The table holds 10 crystals of space group I4/mcm. It lists their density, effective electron mass and volume per atom. VASP 6.6.1 was used to compute these with PBE. Mean atomic mass is taken from the formula. It is not part of the computed results.

\begin{tabular}{lrrrr}
\hline
crystal & mean atomic mass (u) & density (g/cm³) & electron mass (mₑ) & volume per atom (Å³) \\
\hline
LiInTe2 & 94.2 & 5.23 & 0.21 & 29.9 \\
RbInTe2 & 113.9 & 4.89 & 0.32 & 38.7 \\
MgHfO3 & 50.2 & 6.72 & 0.32 & 12.4 \\
GaTlSe2 & 108.0 & 6.50 & 0.35 & 27.6 \\
Ba3HfO5 & 74.5 & 6.38 & 0.40 & 19.4 \\
BaZrO3 & 55.3 & 6.04 & 0.50 & 15.2 \\
LaAlO3 & 42.8 & 6.38 & 0.60 & 11.1 \\
YGaO3 & 41.3 & 6.08 & 0.82 & 11.3 \\
CaZrO3 & 35.9 & 4.43 & 0.86 & 13.5 \\
ScGaO3 & 32.5 & 5.07 & 1.65 & 10.7 \\
\hline
\end{tabular}

The effective electron mass ranges from 0.21 mₑ to 1.65 mₑ. The low end is LiInTe2. The high end is ScGaO3. The effective electron mass mostly falls as the mean atomic mass grows. A few crystals may break this pattern.

An exception: Ba3HfO5 has a mean atomic mass of 74.5 u, above the 50.2 u of MgHfO3. Its effective electron mass, 0.40 mₑ, is larger than the 0.32 mₑ of MgHfO3. Split the table by whether the crystals contain gallium. The 3 that do have a mean effective electron mass of 0.94 mₑ. The rest have 0.46 mₑ.